This table gives calculated change in volume per atom and distance to the site's neighbours for 8 point defects in crystals that contain phosphorus. The method is GAM, and the program is VASP 6.6.1.

```
crystal     crystal structure                      defect  change in volume (%)  mean distance to neighbours (Å)
CdSnP2                  I-42d  Ga-doped, cell of 40 atoms                 -1.12                             2.41
ZnSnP2                  I-42d  Mo-doped, cell of 40 atoms                 -0.85                             2.38
InP                 rock salt  Sn-doped, cell of 54 atoms                  1.87                             3.09
ZnCdSi2P4                 I-4  Au-doped, cell of 40 atoms                 -0.76                             2.46
Al4In4AsP7                 P2   S-doped, cell of 32 atoms                  0.79                             2.58
ZnP2                   Pna2_1  As-doped, cell of 24 atoms                  1.31                             2.40
BP                   wurtzite  Sb-doped, cell of 72 atoms                  1.31                             2.15
Ga3InAs2P2                R3m  Ge-doped, cell of 32 atoms                  1.24                             2.53
```

The distance to the site's neighbours ranges from 2.15 Å for Sb-doped BP to 3.09 Å for Sn-doped InP. For these crystals, the distance to the site's neighbours and the change in volume per atom appear unrelated. The 3 crystals that contain indium have a mean distance to the site's neighbours of 2.73 Å, the others one of 2.36 Å. The distance to the site's neighbours hardly separates Mo-doped ZnSnP2 from As-doped ZnP2 (2.38 Å against 2.40 Å). Their changes in volume per atom, -0.85 % and 1.31 %, differ clearly.